Calculations with r2SCAN in VASP yield the volume per atom and density for 8 crystals of three elements. These values make up the table. The formula alone fixes the mean atomic mass listed in the table.

```
crystal,structure,volume per atom (Å³),mean atomic mass (u),density (g/cm³)
TlCuO,P4_322,20.61,95,7.62
Cd3TeS2,Cmc2_1,28.38,88,5.16
AlIn4Sb5,Imm2,33.96,110,5.35
InB5N6,Cm,7.87,21,4.45
Be4TeSe7,F-43m,23.98,60,4.13
Al4CuIr,Pmmn,16.33,61,6.16
ScB3N4,Amm2,8.17,17,3.39
Ni4Si3Ge,Pmm2,11.75,49,6.92
```

As a rule, a larger volume per atom goes with a higher mean atomic mass, though the rule need not hold for every pair. The tendency does not hold for Cd3TeS2 and TlCuO. Although the volume per atom is larger for Cd3TeS2, at 28.38 Å³ compared with 20.61 Å³, its mean atomic mass of 88 u is lower than the 95 u of TlCuO. The volume per atom ranges from 7.87 Å³ for InB5N6 to 33.96 Å³ for AlIn4Sb5.